### Calculated mean nearest-neighbour distance and minimum direct gap for a set of crystals of space group Amm2 that contain oxygen

For each of 10 crystals of space group Amm2 that contain oxygen, we calculated the mean nearest-neighbour distance and minimum direct gap with LDA, using VASP 6.6.1.

```
crystal,mean nearest-neighbour distance (Å),minimum direct gap (eV)
Ba2TiSnO6,2.11,2.7
Sr2HfTiO6,2.06,2.8
CaSnO3,2.06,2.5
Hf3SnO8,2.03,3.2
NbInPb2O6,2.02,2.9
ScNbPb2O6,2.02,2.5
ZrHf2TiO8,2.00,2.8
Mg2HfPbO6,1.96,1.2
KTi2AlO6,1.85,3.2
YAuS2O8,1.58,2.6
```

Averaged over the 3 crystals that contain lead, the minimum direct gap is 2.2 eV. For the remaining crystals the mean is 2.8 eV. Across the table, the minimum direct gap does not follow the mean nearest-neighbour distance in any obvious way. It should be kept in mind that such calculations cannot tell us whether every one of these crystals can actually be made. Some are known only on paper.